**Calculated densities of states near the Fermi level of crystals of space group Cmmm**

The table lists the densities of states near the Fermi level of 14 crystals of space group Cmmm, calculated with LDA in FLEUR MaX-R8.1. Structures: relaxed with PBEsol before these calculations. Mean atomic mass comes from the formula, not from the calculations.

| crystal | mean atomic mass (u) | DOS within 0.2 eV of the Fermi level (states/eV per atom) |
|---|---|---|
| NbPF | 47.63 | 0.46 |
| Fe2Ni2O | 49.02 | 0.86 |
| Fe2Co3Pt | 80.59 | 0.97 |
| Y2MgNiCu | 64.87 | 0.71 |
| TaNbAl6 | 54.47 | 0.14 |
| Te | 127.60 | 0.55 |
| VRuO4 | 36.00 | 0.58 |
| Fe2Ni2N | 48.62 | 1.08 |
| Cu5AgPt2 | 101.97 | 0.38 |
| Al3Ag | 47.20 | 0.35 |
| TiTa3C4 | 79.85 | 0.32 |
| VSnS4 | 49.65 | 0.49 |
| Co3Cu2Pt | 83.16 | 1.29 |
| HfTiSi2 | 70.63 | 0.48 |

Sorting by density of states near the Fermi level gives no clear order in mean atomic mass. Co3Cu2Pt has the highest density of states near the Fermi level in the table, 1.29 states/eV per atom, and TaNbAl6 the lowest, 0.14 states/eV per atom.